The table below lists the maximum zone-centre phonon frequency without LO shift, formation energy, density and volume per atom of 12 crystals that contain bismuth. All values were calculated with vdW-DF-cx in SIESTA.

```
crystal,structure,"max. phonon at Γ, no LO shift (cm⁻¹)",formation energy (eV/atom),density (g/cm³),volume per atom (Å³)
LiBiSO,P4/nmm,494.2,-1.259,6.6,16.66
BiVO4,Cmmm,707.6,-1.797,6.9,13.05
Pb4Bi2O,I4/mmm,186.7,-0.271,10.2,29.39
NbBiO4,Cmmm,734.5,-2.097,7.0,14.36
GaInBi2,R-3m,114.8,0.063,8.8,28.48
Ca4Bi2O,I4/mmm,331.6,-1.707,5.4,26.02
TaBiO4,Cmmm,764.0,-2.215,8.7,14.39
LiSnBi,half-Heusler,179.2,-0.091,5.8,31.87
BiSbBr6,C2,184.5,-0.952,4.8,35.10
LiCdBi,half-Heusler,190.0,-0.193,6.9,26.38
LiCuBi,half-Heusler,290.7,0.107,7.4,21.00
BiSbO4,Cmmm,649.7,-1.216,7.3,14.94
```

- Of all the entries, TaBiO4 shows the highest maximum zone-centre phonon frequency without LO shift (764.0 cm⁻¹), while GaInBi2 shows the lowest maximum zone-centre phonon frequency without LO shift (114.8 cm⁻¹).
- As a rule, though with some deviations, the crystals whose maximum zone-centre phonon frequency without LO shift is higher are those whose volume per atom is smaller.
- TaBiO4 and BiVO4 do not follow the tendency. The maximum zone-centre phonon frequency without LO shift is 764.0 cm⁻¹ for TaBiO4 and 707.6 cm⁻¹ for BiVO4, so higher for TaBiO4, while the volume per atom of TaBiO4 (14.39 Å³) is larger than that of BiVO4 (13.05 Å³).